The table lists 12 crystals that contain cobalt. For each one it gives the density of states near the Fermi level and degree of spin polarisation near the Fermi level. All values were calculated with r2SCAN in VASP 6.6.1.

```
crystal	structure	DOS within 0.2 eV of the Fermi level (states/eV per atom)	degree of spin polarisation (%)
CoPd	NiAs type	0.993	74.79
CoNi2	CdI2 type	1.011	72.90
Co7Pt	Fm-3m	0.820	66.68
Co4NiCu2Ir	P2/m	0.928	64.57
AlCo	Pnma	0.814	61.12
CoCu3	P6_3/mmc	0.680	57.35
CoAs	wurtzite	0.712	35.18
Al4Co2NiIr	Pmmm	0.276	26.32
TiAl3Co3Mo	R-3m	0.677	25.80
CoPd3Ge2	Amm2	0.531	23.16
CaCo2As2	I4/mmm	0.434	14.69
CoNiMo2	P3m1	0.918	13.77
```

CoPd has the highest degree of spin polarisation near the Fermi level in the table, at 74.79 %. CoNiMo2 has the lowest, at 13.77 %. Sort the crystals by density of states near the Fermi level, and the degree of spin polarisation near the Fermi level mostly climbs along with it. CoNiMo2 and CoCu3 go against the trend. The density of states near the Fermi level is 0.918 states/eV per atom for CoNiMo2 and 0.680 states/eV per atom for CoCu3. But the degree of spin polarisation near the Fermi level is 13.77 % for CoNiMo2 and 57.35 % for CoCu3, so it is lower for CoNiMo2.